### Band gap and density of crystals of space group Pm-3m that contain arsenic

The table lists band gap and density for 6 crystals of space group Pm-3m that contain arsenic. We compute every value with LDA, running GPAW 26.7.0.

```
crystal,band gap (eV),density (g/cm³)
As,0.00,6.49
Sc4Sb3As,0.00,5.70
Sc4SbAs3,0.00,5.36
Sr3AsN,0.32,4.69
Ca3AsN,0.57,3.44
Ca3AsCl3,1.47,2.85
```

When the band gap goes up, the density mostly goes down.